Computed density, lattice parameter b and mean nearest-neighbour distance across crystals of space group Pmc2_1 that contain arsenic

This table gives the density, lattice parameter b and mean nearest-neighbour distance of 8 crystals of space group Pmc2_1 that contain arsenic as calculated with r2SCAN in the unnamed code.

```
crystal       density (g/cm³)  b (Å)  mean nearest-neighbour distance (Å)
GaInSbAs                  5.5   7.49                                 2.59
GaInAs2                   5.4   7.21                                 2.50
GaInAsN                   6.1   6.54                                 2.14
VCrAs2                    7.2   6.15                                 2.40
AlInAs2                   4.8   7.19                                 2.50
Li2MnFeAs2O8              4.2   4.88                                 1.81
Ga2SbAs                   5.4   7.20                                 2.51
GaInAsP                   5.0   7.08                                 2.43
```

Between the lattice parameter b and the density, no consistent trend can be seen here. In the density column, the top value is found for VCrAs2 and the bottom value for Li2MnFeAs2O8, 7.2 g/cm³ and 4.2 g/cm³ respectively.